Fermi velocity and density of states near the Fermi level for a set of crystals that contain indium

This table collects calculated Fermi velocity and density of states near the Fermi level for 13 crystals that contain indium. The calculations were carried out in GPAW 26.7.0 with PBE+D3(BJ). Prior to the calculations reported here, each structure was relaxed with PBEsol. Unlike the other columns, the mean atomic mass comes straight from the formula rather than from the calculations.

```
crystal               mean Fermi velocity (×10⁵ m/s)  DOS within 0.2 eV of the Fermi level (states/eV per atom)  mean atomic mass (u)
In2Au (antifluorite)                           11.41                                                      0.348                142.20
InAuTe2 (P3m1)                                  3.28                                                      0.236                141.75
AlInBi2 (Amm2)                                  9.70                                                      0.358                139.94
InSb (I-4m2)                                   12.10                                                      0.405                118.29
InAlSb2 (P-6m2)                                 5.67                                                      0.660                 96.33
MgIn2Sb (Cm)                                    8.26                                                      0.318                 93.93
InBSb2 (P3m1)                                   4.76                                                      0.243                 92.29
InBSb2 (R3m)                                    4.37                                                      0.212                 92.29
Ca2InSb (Amm2)                                  3.64                                                      0.670                 79.18
MgGaIn (I-4m2)                                 12.32                                                      0.440                 69.62
InBSbP (Pmm2)                                   6.68                                                      0.447                 69.59
GaInAsN (R3m)                                   4.49                                                      0.300                 68.37
LiIn (CsCl type)                               12.43                                                      0.289                 60.88
```

For these crystals, the Fermi velocity and the density of states near the Fermi level seem to vary independently of each other.